Computed net spin moment per atom, lattice parameter a and formation energy of crystals of space group P4_2/mnm that contain silicon

For 6 crystals of space group P4_2/mnm that contain silicon, the table reports the net spin moment per atom, lattice parameter a and formation energy. These are calculated values: VASP was used with PBE+U throughout. Unlike the other columns, the mean atomic mass was not calculated but taken from the formula of each crystal.

| crystal | net moment per atom (μB) | a (Å) | mean atomic mass (u) | formation energy (eV/atom) |
|---|---|---|---|---|
| GdCr4Si2 | 1.0 | 7.104 | 60.2 | -0.17 |
| GdRe4Si2 | 1.0 | 7.422 | 136.9 | -0.44 |
| GdFe4Si2 | 0.5 | 7.132 | 62.4 | -0.42 |
| GdMo4Si2 | 1.0 | 7.438 | 85.3 | -0.25 |
| EuFe4Si2 | 0.3 | 7.243 | 61.6 | -0.22 |
| GdNi4Si2 | 1.1 | 7.241 | 64.0 | -0.63 |

Looking at the mean atomic mass and the formation energy side by side, one tends to fall as the other rises. Not every pair follows the trend. GdRe4Si2, whose mean atomic mass is higher than that of GdNi4Si2 (136.9 u versus 64.0 u), has a formation energy of -0.44 eV/atom, which is higher than the -0.63 eV/atom found for GdNi4Si2. The highest formation energy in the table belongs to GdCr4Si2, at -0.17 eV/atom. The lowest belongs to GdNi4Si2, at -0.63 eV/atom.